Crystals that contain calcium compared by formation energy, effective electron mass and volume per atom

For 11 crystals that contain calcium, we calculated the formation energy, effective electron mass and volume per atom with r2SCAN in the unnamed code, and the results are listed in the table. Do not confuse the mean atomic mass with the calculated values. It is taken from the formula.

```
crystal       structure  mean atomic mass (u)  formation energy (eV/atom)  electron mass (mₑ)  volume per atom (Å³)
CaMg3C8            Immm                  17.4                        0.17               0.456                 13.93
Ca2PH3O6          P-62m                  17.5                       -2.11               0.590                 10.41
Ca2AlAgS4         I-42m                  42.9                       -1.53               0.297                 25.96
BaCaZr2O6         Fm-3m                  45.6                       -3.49               0.524                 14.41
CaCu2S2           P-3m1                  46.3                       -1.12               0.219                 17.09
SrCaTiPbO6          I-4                  47.9                       -2.63               0.419                 12.86
Ca2LaTaO6          C2/m                  49.6                       -3.34               0.814                 14.29
BaCaScTaO6        F-43m                  49.9                       -3.42               0.583                 13.42
SrCaCd4P4          C2/m                  70.1                       -0.73               0.132                 23.24
Cs3Rb2Ca2As3       Imm2                  87.5                       -0.72               0.237                 38.16
Ca2AlAgTe4        I-42m                  90.7                       -1.00               0.227                 37.25
```

A larger volume per atom usually goes with a smaller effective electron mass in this table. This is a tendency, and it has exceptions. Ca2LaTaO6 and SrCaTiPbO6 run against this: Ca2LaTaO6 has the larger volume per atom (14.29 Å³ against 12.86 Å³), yet its effective electron mass is larger (0.814 mₑ against 0.419 mₑ). Of all the crystals listed, Ca2LaTaO6 has the largest effective electron mass (0.814 mₑ) and SrCaCd4P4 the smallest (0.132 mₑ). Averaged over the 5 crystals that contain oxygen, the effective electron mass is 0.586 mₑ, compared with 0.261 mₑ for the remaining ones. The volume per atom hardly differs between BaCaZr2O6 (14.41 Å³) and Ca2LaTaO6 (14.29 Å³). The effective electron mass, on the other hand, does: 0.524 mₑ against 0.814 mₑ.